## Work function and density of states near the Fermi level of selected films that contain silver

For 8 films that contain silver we give the work function and density of states near the Fermi level. All values were computed with PBE+rVV10L using VASP. All structures were first relaxed using PBE.

```
crystal,film,work function (eV),DOS within 0.2 eV of the Fermi level (states/eV per atom)
Ca2AgSi(010),"8 Å, Ag at the surface",3.052,0.60
CuAg2(0001),"14 Å, Cu at the surface",4.386,0.32
Ca4AgAuSi2(010),"8 Å, Au at the surface",2.985,0.51
Ca4CdAgSi2(010),"8 Å, Cd at the surface",3.011,0.63
Ca4AgHgSi2(010),"8 Å, Hg at the surface",3.061,0.64
TiAg2(0001),"14 Å, Ti at the surface",4.496,0.88
Al6Cu4Ag2Pt3(001),"13 Å, Ag at the surface",3.788,0.32
InAg2(0001),"14 Å, In at the surface",3.855,0.33
```

Of all the entries, TiAg2(0001) has the largest work function, at 4.496 eV. The smallest is that of Ca4AgAuSi2(010), at 2.985 eV. In this table the density of states near the Fermi level and the work function show no clear relation.